# Calculated change in volume per atom and distance to the site's neighbours of point defects in crystals that contain molybdenum

For 16 point defects in crystals that contain molybdenum, we calculated the change in volume per atom and distance to the site's neighbours with PET-MAD-S 1.6, using UPET. The results are collected in the table below.

```
crystal,crystal structure,defect,change in volume (%),mean distance to neighbours (Å)
Mo2C,Pbcn,"N-doped, cell of 24 atoms",-0.4,2.10
MoP2,Cmc2_1,"Si-doped, cell of 36 atoms",0.0,2.22
MoSiGe,Pmn2_1,12.5% W,0.0,2.63
TiMoSi4,F222,"W-doped, cell of 36 atoms",0.0,2.64
WMo,Cmmm,6.25% Nb,0.3,2.76
Ti3MoSi8,Imm2,"Hf-doped, cell of 60 atoms",0.7,2.70
Al5Mo3,Pmmm,16.7% Nb,1.2,2.82
WMoAs2P2,Cm,8.33% Te,1.4,2.64
WMo2,C2/m,6.25% Pb,1.4,2.83
GaMoAs,Fmm2,"20% Sb, +0.8% biaxial strain in the (110) plane",1.5,2.95
NbW2Mo2,I4mm,10% Pb,1.6,2.86
Mo3Si,Fm-3m,"In-doped, cell of 32 atoms",2.0,2.76
Mo5Si3,I4/mcm,16.7% In,4.5,2.69
MoH,P4_2/mmc,12.5% F,6.3,2.04
MoN,P6_3/mmc,25% Lu,6.9,2.35
W2Mo3N5,P-6m2,20% P,7.6,2.43
```

The distance to the site's neighbours does not follow the change in volume per atom in any evident way here. The change in volume per atom ranges from −0.4 % for N-doped Mo2C to 7.6 % for W2Mo3N5 with 20% P.